# Results for crystals that contain sulfur: band gaps

For 12 crystals that contain sulfur, the band gaps were calculated with HSE06@PBE using GPAW 26.7.0, and the results are collected in the table below. Before these calculations, all structures had been relaxed with PBE+D3(BJ). The mean atomic mass is derived from the formula alone and is included for reference.

| crystal | structure | band gap (eV) | mean atomic mass (u) |
|---|---|---|---|
| Na4SrS2F2 | P4/mmm | 2.7 | 31 |
| GaS | R3m | 2.2 | 51 |
| HfS3 | P2_1/m | 2.0 | 69 |
| AlGaSeS | P3m1 | 1.9 | 52 |
| Ga2In2SeS3 | P3m1 | 1.6 | 68 |
| W3MoSe4S4 | Pmm2 | 1.3 | 91 |
| ZrHfSe2S2 | Pm | 1.3 | 82 |
| Sn5Se7S3 | Cm | 1.2 | 83 |
| Mo4SeS7 | Pm | 1.2 | 57 |
| ZrHf2Se5S | Cm | 1.1 | 97 |
| Hf2Se3S | P3m1 | 1.0 | 104 |
| Mo4Te3S5 | Pm | 0.7 | 77 |

As a rule, though not in every case, the mean atomic mass is lower where the band gap is larger. Compare W3MoSe4S4 with Mo4Te3S5: the former has the larger band gap, at 1.3 eV against 0.7 eV, but its mean atomic mass of 91 u is higher than the 77 u of Mo4Te3S5. The comparison of HfS3 with Mo4SeS7 also runs counter to the trend. With 2.0 eV, HfS3 has the larger band gap (the value for Mo4SeS7 is 1.2 eV), but its mean atomic mass of 69 u is higher than the 57 u obtained for Mo4SeS7. The largest band gap in the table belongs to Na4SrS2F2, at 2.7 eV, and the smallest to Mo4Te3S5, at 0.7 eV. The 3 crystals that contain molybdenum have a mean band gap of 1.1 eV, compared with 1.7 eV for the rest.